### Table of static permittivity, entropy at 298 K and electronic permittivity for crystals that contain nitrogen

The static permittivity, entropy at 298 K and electronic permittivity shown here for 6 crystals that contain nitrogen come from PBE calculations run in VASP 6.6.1. The mean atomic mass is taken from the formula rather than from the calculations.

```
crystal    structure  static relative permittivity  entropy at 298 K (J/(K·mol of atoms))  mean atomic mass (u)  electronic relative permittivity
BN          wurtzite                             7                                   3.47                 12.41                             4.623
BN       zinc blende                             7                                   3.37                 12.41                             4.614
AlB3N4         P-43m                             9                                   5.69                 14.43                             4.699
AlBN2          P-4m2                            11                                   7.63                 16.45                             4.825
Al3BN4         P-43m                            10                                   9.11                 18.47                             4.855
AlN      zinc blende                             9                                  10.41                 20.49                             4.618
```

There is a general tendency here: the entropy at 298 K is mostly higher where the mean atomic mass is higher.